Crystals of space group Imma that contain nitrogen: calculated density and lattice parameter c

The following table gives the density and lattice parameter c for 6 crystals of space group Imma that contain nitrogen. These values come from SevenNet-l3i5 calculations carried out in SevenNet.

| crystal | density (g/cm³) | c (Å) |
|---|---|---|
| WMoN | 13.30 | 8.03 |
| ZrHf3N2 | 11.50 | 7.67 |
| LaHfNO2 | 8.61 | 5.81 |
| TiMoN | 7.19 | 8.38 |
| ScGaN2 | 5.50 | 6.23 |
| Si2GeN4 | 4.87 | 7.96 |

No systematic trend connects the density with the lattice parameter c in the table.